## Computed outward shift of the neighbours, maximum shift of a host atom and defect formation energy across point defects in crystals that contain cadmium

The table lists the outward shift of the neighbours, maximum shift of a host atom and defect formation energy of 14 point defects in crystals that contain cadmium. All values were calculated with MACE-MPA-0+D3(BJ) in MACE.

| crystal | crystal structure | defect | mean outward shift of neighbours (Å) | max. shift of a host atom (Å) | defect formation energy (eV) |
|---|---|---|---|---|---|
| Cd3SeS2 | P3m1 | S-on-Se antisite, cell of 24 atoms | -0.08 | 0.11 | -0.3 |
| Mg2ZnCdTe4 | P1 | Mg-on-Zn antisite (site 2 of 2), cell of 32 atoms | 0.10 | 0.11 | -0.9 |
| CdBr2 | R-3m | Cd vacancy, cell of 35 atoms | 0.10 | 0.11 | -0.4 |
| MgTi2CdO6 | R3 | Ti-on-Mg antisite, cell of 40 atoms | -0.09 | 0.11 | -0.2 |
| NaCdSb | Pnma | Cd-on-Na antisite, cell of 24 atoms | 0.00 | 0.12 | 1.3 |
| MgZnCdO3 | Cm | Cd vacancy (site 1 of 2), cell of 35 atoms | 0.08 | 0.14 | 3.9 |
| Cd2I3Cl | R-3m | Cl-on-I antisite, cell of 24 atoms | -0.04 | 0.14 | -0.5 |
| Cd2Sb2O7 | Fd-3m | Sb vacancy, cell of 43 atoms | 0.09 | 0.18 | 12.1 |
| MgZn2CdO4 | R3m | Cd-on-Mg antisite, cell of 32 atoms | 0.18 | 0.22 | 3.5 |
| MgCdTe2 | P3m1 | Cd vacancy, cell of 35 atoms | -0.25 | 0.28 | 1.6 |
| ZnCdC2O6 | R-3 | O vacancy, cell of 39 atoms | -0.13 | 0.42 | 4.8 |
| Mg2ZnCdO4 | Cm | O vacancy (site 8 of 8), cell of 31 atoms | -0.07 | 0.43 | 5.3 |
| CdH2O2 | P-3m1 | H vacancy, cell of 29 atoms | -0.20 | 0.55 | 2.3 |
| ZnCdTe2 | R3m | Te vacancy (next to 1 Cd and 3 Zn), cell of 27 atoms | -0.05 | 1.54 | 2.8 |

A higher defect formation energy usually goes with a larger maximum shift of a host atom in this table. Not all pairs follow the trend. The Sb vacancy in Cd2Sb2O7 has a higher defect formation energy than the H vacancy in CdH2O2 (12.1 eV vs. 2.3 eV). Its maximum shift of a host atom is smaller, though: 0.18 Å vs. 0.55 Å.

Likewise, the Cd vacancy in MgZnCdO3 does not follow the tendency when set against the Cd vacancy in MgCdTe2. Its defect formation energy is 3.9 eV, while the Cd vacancy in MgCdTe2 has 1.6 eV. So the Cd vacancy in MgZnCdO3 has the higher defect formation energy. Its maximum shift of a host atom of 0.14 Å is still smaller than the 0.28 Å of the Cd vacancy in MgCdTe2. Group 1: the 7 crystals that contain oxygen, mean defect formation energy 4.5 eV. Group 2: all others, mean defect formation energy 0.5 eV. Of all entries, the Sb vacancy in Cd2Sb2O7 shows the highest defect formation energy, 12.1 eV. At the other end is the Mg-on-Zn antisite in Mg2ZnCdTe4, with -0.9 eV. Neutral defects only. The reference for exchanged atoms is the pure elements.